# Effective hole mass and band gap results for crystals of 5 elements

For 15 crystals of 5 elements, the effective hole mass and band gap were calculated at the PBEsol level in VASP 6.6.1. The results are tabulated below. The geometries used were taken from prior relaxations with PBE. The mean atomic mass was not a result of the calculations. It followed from the chemical formula.

| crystal | hole mass (mₑ) | mean atomic mass (u) | band gap (eV) |
|---|---|---|---|
| Ga4Tl4TeSe6S (Amm2) | 0.70 | 108.12 | 0.5 |
| Ga4Au4TeSe6S (Amm2) | 0.64 | 106.27 | 0.6 |
| Mg2Zn3CdSe5S (P3m1) | 0.42 | 65.34 | 1.0 |
| YSc2Al2GaN6 (C2) | 0.64 | 32.21 | 1.1 |
| InCd2SbS4Br2 (Cm) | 0.76 | 74.94 | 1.2 |
| BaSrHfTiO6 (Pmmm) | 1.22 | 54.73 | 2.3 |
| YSc2Al2InN6 (P1) | 2.07 | 35.97 | 2.4 |
| ScAl2GaB2N6 (Cm) | 1.30 | 22.86 | 2.6 |
| NbVZnCdO7 (P1) | 2.43 | 39.42 | 2.8 |
| HfSi2GeN4O2 (P1) | 1.53 | 39.53 | 3.6 |
| SrCaWMoO8 (I-4) | 2.44 | 44.62 | 3.7 |
| HfSi4Ge2SnO16 (C2) | 3.57 | 33.78 | 3.7 |
| ZrHfSiGeO8 (I-4) | 1.48 | 41.54 | 4.0 |
| Lu3ScAl2Ga2O12 (R3) | 2.86 | 47.76 | 4.1 |
| LuSc3Al2Ga2O12 (R3) | 2.92 | 34.76 | 4.3 |

In most cases, the crystals with the larger effective hole mass also showed the larger band gap. NbVZnCdO7 and ZrHfSiGeO8 went against this trend. NbVZnCdO7 had the larger effective hole mass of the two (2.43 mₑ against 1.48 mₑ), yet its band gap was smaller: 2.8 eV against 4.0 eV. The tendency likewise did not hold for Ga4Tl4TeSe6S and Mg2Zn3CdSe5S. The effective hole mass of Ga4Tl4TeSe6S was larger at 0.70 mₑ, compared with 0.42 mₑ for Mg2Zn3CdSe5S, while its band gap was smaller, at 0.5 eV compared with 1.0 eV. The band gap was largest for LuSc3Al2Ga2O12 (4.3 eV) and smallest for Ga4Tl4TeSe6S (0.5 eV). A mean band gap of 0.8 eV was found for the 4 crystals that contain sulfur, compared with 3.1 eV for the remainder.

Band gaps from PBEsol tended to fall short of measured gaps.